## Volume per atom, formation energy and density for a set of crystals that contain oxygen

This table summarizes calculated values of volume per atom, formation energy and density for 9 crystals that contain oxygen. Each value comes from PBEsol, as implemented in Quantum ESPRESSO 7.5.

| crystal | structure | volume per atom (Å³) | formation energy (eV/atom) | density (g/cm³) |
|---|---|---|---|---|
| BaSrZrTiO6 | Pmm2 | 13.411 | -3.305 | 5.696 |
| HfSiO4 | I4_1/a | 9.566 | -3.229 | 7.828 |
| LaScTiBiO6 | Pm | 14.022 | -2.850 | 6.356 |
| Sr2TiSnO6 | P4/mmm | 12.606 | -2.770 | 5.767 |
| Nb2PbO6 | P-31m | 14.269 | -2.443 | 6.323 |
| Ti3PO2 | P-3m1 | 11.187 | -1.944 | 5.110 |
| Li8SnO6 | R-3 | 8.721 | -1.915 | 3.430 |
| AlAgO2 | R3m | 12.343 | -1.567 | 5.612 |
| SbO2F | P4_2/mmc | 14.936 | -1.356 | 4.802 |

The highest formation energy in the table belongs to SbO2F (-1.356 eV/atom), and the lowest to BaSrZrTiO6 (-3.305 eV/atom). The formation energy and the density broadly move in opposite directions: where the formation energy is higher, the density is usually lower. Among the departures from this tendency is LaScTiBiO6. Its formation energy of -2.850 eV/atom exceeds the -3.305 eV/atom of BaSrZrTiO6, whereas its density (6.356 g/cm³) is higher than the 5.696 g/cm³ found for BaSrZrTiO6. The 4 crystals that contain titanium have a mean formation energy of -2.717 eV/atom, compared with -2.102 eV/atom for the rest.